VASP was used with rSCAN to calculate the band gaps of 9 crystals of space group R3m. The table gives the results. The geometries were not relaxed in these runs. They had been relaxed with PBEsol before. The mean atomic mass comes from the formula alone. No calculation is needed for it.

```
crystal      mean atomic mass (u)  band gap (eV)
MgGeN2                      31.24           0.57
Pt3Sn2IN                   137.65           0.00
AlGa4As3P2                  59.26           1.34
GaInN2                      53.14           0.55
GaIn4Sb2As3                 99.73           0.00
LaPrCF                      77.71           0.00
RbBrO3                      42.67           4.11
AlCu2Ag2                    73.96           0.00
ZrTiGe2O6                   38.03           2.68
```

Where the band gap is larger, the mean atomic mass is mostly lower. RbBrO3 is an exception. Its band gap is larger than that of MgGeN2, 4.11 eV against 0.57 eV. Yet its mean atomic mass is higher, 42.67 u against 31.24 u.